Crystals of space group P3m1 that contain nitrogen compared by formation energy, density and mean nearest-neighbour distance

This entry collects calculated values of the formation energy, density and mean nearest-neighbour distance for 9 crystals of space group P3m1 that contain nitrogen. All calculations were carried out in VASP at the r2SCAN+rVV10 level.

| crystal | formation energy (eV/atom) | density (g/cm³) | mean nearest-neighbour distance (Å) |
|---|---|---|---|
| Al3B3P2N4 | -0.70 | 3.0 | 1.732 |
| Ga3B5P2N6 | 0.06 | 3.2 | 1.731 |
| GaB5SbN5 | -0.17 | 4.3 | 1.731 |
| Ga3B3P2N4 | -0.35 | 4.5 | 1.743 |
| Al3B3Sb2N4 | -0.35 | 4.6 | 1.823 |
| In3B3P2N4 | 0.02 | 5.3 | 1.798 |
| AlGa2SbN2 | -0.54 | 5.4 | 2.065 |
| YGa2BN4 | -0.58 | 5.7 | 1.831 |
| GaBiN2 | 0.18 | 8.0 | 2.054 |

Taken as a whole, the data suggest that a larger mean nearest-neighbour distance is usually accompanied by a higher density. An exception is Al3B3P2N4 compared with GaB5SbN5: its mean nearest-neighbour distance is larger, 1.732 Å against 1.731 Å, yet its density, 3.0 g/cm³, is lower than the 4.3 g/cm³ of GaB5SbN5. AlGa2SbN2 and GaBiN2 have nearly the same mean nearest-neighbour distance, 2.065 Å and 2.054 Å, yet differ clearly in density, with 5.4 g/cm³ against 8.0 g/cm³. Going down the group in the series Al3B3P2N4 1.732 Å, Ga3B3P2N4 1.743 Å, In3B3P2N4 1.798 Å, the mean nearest-neighbour distance rises at each step.